## Density of states near the Fermi level and maximum atomic spin moment computed for point defects in crystals that contain sulfur

SIESTA 5.4.2 was used to calculate the density of states near the Fermi level and maximum atomic spin moment of 8 point defects in crystals that contain sulfur with LDA, and the results were entered in the table. The geometries used here came from an earlier relaxation with PBE+D3(BJ).

```
crystal	crystal structure	defect	DOS within 0.4 eV of the Fermi level (states/eV per atom)	max. spin moment of an atom (μB)
V2TeSeS2	P3m1	25% Sc	0.627	0.81
ZrVS4	P-6m2	Cl-doped, +1% biaxial strain in the (0001) plane, cell of 24 atoms	0.610	0.55
VSbS4	P-6m2	Hf-doped, cell of 24 atoms	0.555	0.77
VWSe2S2	P-6m2	Sb-doped, cell of 24 atoms	0.533	0.11
VMoSe3S	P3m1	Se vacancy (site 3 of 3), cell of 23 atoms	0.425	0.69
VMoSe2S2	P3m1	S-on-Se antisite (next to 3 Mo), cell of 24 atoms	0.412	0.08
TaWSeS3	P3m1	V-doped, cell of 24 atoms	0.367	0.00
VMoS4	P-6m2	Br-doped, cell of 24 atoms	0.309	0.00
```

No crystal in the table exceeded V2TeSeS2 with 25% Sc in density of states near the Fermi level, which came to 0.627 states/eV per atom, and none fell below Br-doped VMoS4, at 0.309 states/eV per atom. The crystals with the higher density of states near the Fermi level generally also had the larger maximum atomic spin moment. An exception was Cl-doped ZrVS4: its density of states near the Fermi level of 0.610 states/eV per atom was higher than the 0.555 states/eV per atom of Hf-doped VSbS4, yet its maximum atomic spin moment, 0.55 μB, was smaller than that of Hf-doped VSbS4, 0.77 μB. A mean density of states near the Fermi level of 0.382 states/eV per atom was found for the 3 crystals that contain molybdenum, compared with 0.538 states/eV per atom for the remainder.